Films that contain tellurium compared by electron affinity and minimum direct gap

Below are 7 films that contain tellurium with their electron affinity and minimum direct gap, all calculated with PW91 using PySCF 2.15.1. Before these calculations, the crystal structures were relaxed with PBEsol.

```
crystal	crystal structure	film	electron affinity (eV)	minimum direct gap (eV)
Cd2TeSe(110)	–	9 Å, Te at the surface	3.82	1.4
Sn3Te2Se(10-10)	P-3m1	15.1 Å	4.07	0.2
GeSnTeSe(010)	R3m	6.3 Å	4.26	0.6
CdHgTeS(11-20)	R3m	8.7 Å	4.27	1.0
In2TeS(100)	Pmn2_1	4.2 Å	4.32	1.2
HgTe(110)	zinc blende	11.5 Å	4.33	0.4
InTe(110)	C2/m	8.3 Å	4.41	0.8
```

At 4.41 eV, the electron affinity of InTe(110) is the largest. At 3.82 eV, that of Cd2TeSe(110) is the smallest. No clear link between electron affinity and minimum direct gap appears in these data. The 3 crystals that contain selenium have a mean electron affinity of 4.05 eV, the others one of 4.33 eV. The electron affinity of In2TeS(100), 4.32 eV, is close to that of HgTe(110), 4.33 eV. The minimum direct gap is not: 1.2 eV for In2TeS(100), 0.4 eV for HgTe(110).